Let's look at 8 crystals of space group Fm-3m that contain oxygen. We use VASP with rSCAN to calculate their band gap, formation energy, density and lattice parameter a, and the table sums them up.

```
crystal,band gap (eV),formation energy (eV/atom),density (g/cm³),a (Å)
Ba2ZrSnO6,4.77,-3.105,6.680,8.327
Ba2TiSnO6,3.35,-2.994,6.670,8.118
NaLaHf2O6,3.30,-3.531,7.567,8.142
NaLaZr2O6,3.10,-3.394,5.249,8.229
Rb2NbSbO6,2.47,-2.168,6.079,8.074
NaLaTi2O6,2.21,-3.352,5.041,7.753
Ba2NaBrO6,1.42,-1.623,5.766,8.171
Na2NbVO6,0.83,-2.490,4.168,7.694
```

The table shows a clear tendency. Crystals whose density is higher mostly have a band gap that is larger too. One exception shows up with NaLaHf2O6 and Ba2ZrSnO6: NaLaHf2O6 has the higher density (7.567 g/cm³ against 6.680 g/cm³), and still its band gap is smaller, 3.30 eV against 4.77 eV. The 5 crystals that contain sodium have a mean band gap of 2.17 eV, and the others have one of 3.53 eV.

These calculations do not tell us whether all of these crystals can be made, and some of them exist only on paper.